### Surface energy and mean nearest-neighbour distance of films with (100) faces

For 11 films with (100) faces, the surface energy and mean nearest-neighbour distance were calculated with PET-OMat-S using UPET 0.3.1, and the results are given below.

```
crystal        crystal structure    film  surface energy (J/m²)  mean nearest-neighbour distance (Å)
Ta2W(100)                   Fmmm   8.1 Å                  2.973                               2.6680
W3Si4Ge2(100)               C2/m   8.0 Å                  1.836                               2.5793
TiSi2(100)                  Fddd   6.0 Å                  2.008                               2.5010
TiNi(100)                   Cmcm   5.6 Å                  2.029                               2.4664
FeNi3(100)                I4/mmm   7.0 Å                  2.470                               2.4519
NiGe(100)                   Pnma   8.0 Å                  1.632                               2.3746
Ni2SiGe(100)              Pmn2_1   8.4 Å                  1.522                               2.2965
NiPdSi2(100)              Pmn2_1   3.4 Å                  1.245                               2.2475
Ge3C(100)                  P-4m2  16.3 Å                  0.591                               2.1659
Sc3AlN4(100)              I4/mmm  11.0 Å                  1.048                               2.1218
VO2(100)                P4_2/mnm  11.5 Å                  1.028                               1.8781
```

At the upper end of the range of mean nearest-neighbour distance lies Ta2W(100) with 2.6680 Å. At the lower end lies VO2(100) with 1.8781 Å. Crystals with a larger mean nearest-neighbour distance tend to have a higher surface energy as well. One deviation is found for W3Si4Ge2(100) and FeNi3(100). The mean nearest-neighbour distance is 2.5793 Å for W3Si4Ge2(100) and 2.4519 Å for FeNi3(100), while the surface energy is 1.836 J/m² and 2.470 J/m², so the surface energy of W3Si4Ge2(100) is lower despite its larger mean nearest-neighbour distance.